Results for crystals that contain lanthanum: formation energy, mean nearest-neighbour distance and density of states near the Fermi level

The table lists formation energy, mean nearest-neighbour distance and density of states near the Fermi level for 18 crystals that contain lanthanum, calculated with r2SCAN+SOC in the unnamed plane-wave code.

```
crystal             formation energy (eV/atom)  mean nearest-neighbour distance (Å)  DOS within 0.2 eV of the Fermi level (states/eV per atom)
LaRu2 (P6/mmm)                           -0.02                               2.7024                                                      0.990
La2CuAg (P4/mmm)                         -0.19                               3.1910                                                      0.889
LaCu2 (P6/mmm)                           -0.20                               2.7034                                                      0.589
La2CdCu (P4/mmm)                         -0.24                               3.2184                                                      0.919
LaMg2Zn2 (I4/mmm)                        -0.26                               2.7858                                                      0.778
LaZn (CsCl type)                         -0.33                               3.2518                                                      0.997
La2CuPd (P4/mmm)                         -0.44                               3.1649                                                      0.854
La2CuAu (P4/mmm)                         -0.49                               3.1957                                                      0.808
LaPd2 (P6/mmm)                           -0.78                               2.8175                                                      0.553
LaAgBiSb (P4/nmm)                        -0.79                               3.0771                                                      0.191
LaGa2 (P6/mmm)                           -0.82                               2.7679                                                      0.461
LaGaGe (I4_1md)                          -0.85                               2.7064                                                      0.318
LaGa3Pt (I4mm)                           -0.91                               2.6329                                                      0.419
LaIrGe (I4_1md)                          -0.93                               2.6737                                                      0.469
LaPdBiSb (P4/nmm)                        -0.94                               3.0019                                                      0.566
La2BiTe (I4_1/amd)                       -1.58                               3.2785                                                      0.501
LaHfN2 (R-3m)                            -1.78                               2.3515                                                      0.264
La3Sb2S (P-3m1)                          -1.81                               3.1429                                                      0.360
```

Density of states near the Fermi level and formation energy tend to move together here. Crystals with a higher density of states near the Fermi level mostly show a higher formation energy. Compared with LaAgBiSb, La2BiTe has a higher density of states near the Fermi level (0.501 states/eV per atom against 0.191 states/eV per atom) but a lower formation energy (-1.58 eV/atom against -0.79 eV/atom), contrary to the tendency. The comparison of LaPdBiSb with LaGa2 runs against the tendency too: density of states near the Fermi level is 0.566 states/eV per atom for LaPdBiSb and 0.461 states/eV per atom for LaGa2, so LaPdBiSb has the higher density of states near the Fermi level, but formation energy is -0.94 eV/atom for LaPdBiSb and -0.82 eV/atom for LaGa2, which makes it lower for LaPdBiSb.